Calculated density, mean nearest-neighbour distance and band gap (method PBE+D3(BJ), code VASP) are tabulated for 9 crystals that contain scandium. The mean atomic mass follows directly from the composition and is not a calculated quantity.

```json
[
  {"crystal": "ScB2N3", "structure": "Cm", "mean atomic mass (u)": 18, "density (g/cm³)": 3.535, "mean nearest-neighbour distance (Å)": 1.58, "band gap (eV)": 0.265},
  {"crystal": "ScAl2BN4", "structure": "Cm", "mean atomic mass (u)": 21, "density (g/cm³)": 3.792, "mean nearest-neighbour distance (Å)": 1.76, "band gap (eV)": 1.978},
  {"crystal": "ScCl", "structure": "R-3m", "mean atomic mass (u)": 40, "density (g/cm³)": 2.931, "mean nearest-neighbour distance (Å)": 2.57, "band gap (eV)": 0.000},
  {"crystal": "Sc2TeSe2", "structure": "R3m", "mean atomic mass (u)": 75, "density (g/cm³)": 5.056, "mean nearest-neighbour distance (Å)": 2.73, "band gap (eV)": 0.162},
  {"crystal": "ScVAs2I2", "structure": "Cm", "mean atomic mass (u)": 83, "density (g/cm³)": 5.071, "mean nearest-neighbour distance (Å)": 2.61, "band gap (eV)": 0.000},
  {"crystal": "Sc2Sb2Te3Se3", "structure": "Pm", "mean atomic mass (u)": 95, "density (g/cm³)": 6.242, "mean nearest-neighbour distance (Å)": 2.84, "band gap (eV)": 0.204},
  {"crystal": "ScPd5I2", "structure": "I4/mmm", "mean atomic mass (u)": 104, "density (g/cm³)": 8.633, "mean nearest-neighbour distance (Å)": 2.74, "band gap (eV)": 0.000},
  {"crystal": "ScBiTe2S", "structure": "R3m", "mean atomic mass (u)": 108, "density (g/cm³)": 6.546, "mean nearest-neighbour distance (Å)": 2.84, "band gap (eV)": 0.293},
  {"crystal": "ScAuI4", "structure": "C2/m", "mean atomic mass (u)": 125, "density (g/cm³)": 5.962, "mean nearest-neighbour distance (Å)": 2.89, "band gap (eV)": 0.329}
]
```

Band gap and mean nearest-neighbour distance show no consistent trend with respect to each other here.